Calculations with PBE, performed in VASP 6.6.1, provide the volume per atom and net spin moment per atom of the 9 crystals that contain zirconium gathered in the following table. The mean atomic mass listed in the table follows from the formula alone and was not computed.

| crystal | volume per atom (Å³) | net moment per atom (μB) | mean atomic mass (u) |
|---|---|---|---|
| Zr6Be15Fe8 (Fm-3m) | 11.66 | 0.5 | 39 |
| BaZrFe2O6 (R3) | 12.70 | 0.0 | 44 |
| Zr2VCN2 (Immm) | 11.38 | 0.0 | 46 |
| Sr2ZrRuO6 (P4/mmm) | 13.56 | 0.2 | 46 |
| BaZrRuPbO6 (P4mm) | 14.08 | 0.2 | 63 |
| Zr6Co16Ge7 (Fm-3m) | 13.35 | 0.0 | 69 |
| Zr4Co4Ge7 (I4/mmm) | 15.38 | 0.0 | 74 |
| ZrHf2Ni3Si3 (P2_1/m) | 14.75 | 0.0 | 79 |
| ScZr4Ni5Sn5 (R3m) | 19.40 | 0.0 | 86 |

Of all entries, ScZr4Ni5Sn5 shows the largest volume per atom and Zr2VCN2 the smallest. A higher mean atomic mass generally goes along with a larger volume per atom in this set. Not every pair follows this pattern. Although Zr2VCN2 has a higher mean atomic mass than BaZrFe2O6, 46 u versus 44 u, its volume per atom of 11.38 Å³ is smaller than that of BaZrFe2O6, which is 12.70 Å³.